## Maximum atomic spin moment and gap between filled and empty levels across point defects in crystals that contain silicon

Here we collect 10 point defects in crystals that contain silicon. For each, the maximum atomic spin moment and gap between filled and empty levels were calculated with PBEsol, using Quantum ESPRESSO.

```
crystal    crystal structure                                      defect  max. spin moment of an atom (μB)  gap between filled and empty levels (eV)
Ni2SiO4               spinel                  Ge-doped, cell of 28 atoms                               1.6                                     0.490
Mg2SiO4               spinel                  Ga-doped, cell of 28 atoms                               0.1                                     0.000
MoSi2                 P6_222                  Mn-doped, cell of 27 atoms                               1.0                                     0.000
SiGeN2O                 P2_1                                       25% S                               0.1                                     0.000
TiSi5N8                   Pm                   O-doped, cell of 28 atoms                               0.3                                     0.000
Mg2SiSnN4                I-4         Mg-on-Si antisite, cell of 32 atoms                               0.3                                     0.000
SiO2                  Pna2_1                                    12.5% Sb                               0.2                                     0.641
Zr3Si3N8                  R3  N vacancy (next to 1 Si), cell of 27 atoms                               0.1                                     0.310
SnSiO4                C222_1                  Al-doped, cell of 24 atoms                               0.1                                     0.065
Si3N4                   P31c   N vacancy (site 1 of 4), cell of 27 atoms                               0.1                                     0.332
```

The gap between filled and empty levels does not follow the maximum atomic spin moment in any clear way across this table.